Below are maximum gap near the Fermi level and maximum atomic spin moment of 10 silver-doped crystals, calculated with PBEsol using VASP.

```json
[
  {"crystal": "Mg3CdO4", "crystal structure": "Amm2", "defect": "Ag-doped, cell of 32 atoms", "max. gap near the Fermi level (eV)": 1.10, "max. spin moment of an atom (μB)": 0.352},
  {"crystal": "MgF2", "crystal structure": "P4_2/mnm", "defect": "Ag-doped, −2.4% biaxial strain in the (001) plane, cell of 24 atoms", "max. gap near the Fermi level (eV)": 3.93, "max. spin moment of an atom (μB)": 0.598},
  {"crystal": "CaZnO2", "crystal structure": "P3m1", "defect": "Ag-doped, cell of 48 atoms", "max. gap near the Fermi level (eV)": 1.21, "max. spin moment of an atom (μB)": 0.321},
  {"crystal": "Mg3MoN4", "crystal structure": "Pmn2_1", "defect": "Ag-doped, cell of 32 atoms", "max. gap near the Fermi level (eV)": 2.33, "max. spin moment of an atom (μB)": 0.229},
  {"crystal": "MgZn7O8", "crystal structure": "Amm2", "defect": "Ag-doped, cell of 32 atoms", "max. gap near the Fermi level (eV)": 0.42, "max. spin moment of an atom (μB)": 0.271},
  {"crystal": "SrCdF4", "crystal structure": "R-3m", "defect": "Ag-doped, cell of 24 atoms", "max. gap near the Fermi level (eV)": 2.40, "max. spin moment of an atom (μB)": 0.547},
  {"crystal": "HfCdB2O6", "crystal structure": "R-3", "defect": "Ag-doped, cell of 40 atoms", "max. gap near the Fermi level (eV)": 3.22, "max. spin moment of an atom (μB)": 0.436},
  {"crystal": "Al2O3", "crystal structure": "R-3c", "defect": "Ag-doped, cell of 70 atoms", "max. gap near the Fermi level (eV)": 4.01, "max. spin moment of an atom (μB)": 0.724},
  {"crystal": "HfTiO4", "crystal structure": "F-43m", "defect": "Ag-doped, cell of 24 atoms", "max. gap near the Fermi level (eV)": 3.57, "max. spin moment of an atom (μB)": 0.840},
  {"crystal": "MgZnO2", "crystal structure": "Pmn2_1", "defect": "Ag-doped, cell of 32 atoms", "max. gap near the Fermi level (eV)": 1.24, "max. spin moment of an atom (μB)": 0.299}
]
```

The maximum atomic spin moment and the maximum gap near the Fermi level tend to move together: larger maximum atomic spin moment, larger maximum gap near the Fermi level. Compare Ag-doped Mg3CdO4 and Ag-doped Mg3MoN4: the maximum atomic spin moment of Ag-doped Mg3CdO4 is larger (0.352 μB against 0.229 μB), while its maximum gap near the Fermi level is smaller (1.10 eV against 2.33 eV).